The table lists 13 films with (110) faces that contain fluorine. For each one it gives the band gap, mean nearest-neighbour distance and surface energy. All values were calculated with PBEsol in the unnamed plane-wave code.

```
crystal        crystal structure    film  band gap (eV)  mean nearest-neighbour distance (Å)  surface energy (J/m²)
K2SiF6(110)                Fm-3m  11.4 Å          6.968                                1.937                   0.18
Cs2SiF6(110)               Fm-3m   6.3 Å          6.515                                1.990                   0.15
LiF(110)               rock salt   9.9 Å          6.219                                1.936                   0.83
SrF2(110)               fluorite   4.1 Å          5.952                                2.353                   0.51
MgF2(110)                 rutile   9.8 Å          5.872                                1.952                   0.68
K2NaAlF6(110)              Fm-3m   8.6 Å          5.495                                2.024                   0.51
Cs3AlF6(110)               Fm-3m   6.5 Å          4.985                                2.130                   0.21
SrGeF6(110)                Fm-3m  14.9 Å          4.772                                1.876                   0.53
KF(110)                rock salt   9.4 Å          4.764                                2.574                   0.43
HfNF(110)           half-Heusler  16.3 Å          3.203                                2.155                   1.12
CdF2(110)               fluorite   9.5 Å          2.810                                2.287                   0.59
La2SeNF(110)                C2/m  15.1 Å          2.082                                2.445                   0.88
Li2VO2F(110)                C2/m   7.9 Å          0.466                                1.909                   1.14
```

As a rule, a larger band gap comes with a lower surface energy. There may be exceptions. The trend is not strict. For LiF(110) the band gap is 6.219 eV, for KF(110) it is 4.764 eV. So LiF(110) has the larger band gap. But the surface energy of LiF(110) (0.83 J/m²) is higher than that of KF(110) (0.43 J/m²). The band gap is largest for K2SiF6(110) (6.968 eV) and smallest for Li2VO2F(110) (0.466 eV).